# Table of band gap and effective electron mass for crystals that contain oxygen

I calculated the band gap and effective electron mass of 11 crystals that contain oxygen with PBE+D3(BJ) in VASP 6.6.1, and the table below lists the results. Before these calculations I relaxed the structures with PBEsol.

```
crystal	structure	band gap (eV)	electron mass (mₑ)
MgZn2Cd3O6	P3m1	0.357	0.2
MgZn2CdO4	R3m	0.568	0.2
KCuH2O2	Pm	0.594	0.6
ZnCdSiO4	Imma	1.179	0.2
Ag8S3O	F-43m	1.215	0.4
ZnHgSeSO8	Pm	1.859	0.4
LiAgCO3	Cc	2.149	0.7
ZnHgS2O8	Pm	2.269	0.4
Li3AlGa2SO5	P1	3.186	0.4
LaLuAl2O6	P4/nbm	3.554	0.7
SiO2	C222_1	5.606	0.6
```

Of all entries, SiO2 comes out with the largest band gap (5.606 eV), while MgZn2Cd3O6 has the smallest (0.357 eV). As a rule, a larger effective electron mass goes with a larger band gap in this table. KCuH2O2 does not fit this: its effective electron mass is larger than that of ZnHgSeSO8 (0.6 mₑ against 0.4 mₑ), yet its band gap is smaller (0.594 eV against 1.859 eV). The 3 crystals that contain cadmium have a mean band gap of 0.701 eV, the others one of 2.554 eV.

With PBE+D3(BJ), the calculated band gaps usually come out smaller than the measured values. Whether all of these crystals can be made is not something these calculations show. Some of them have only been proposed on paper.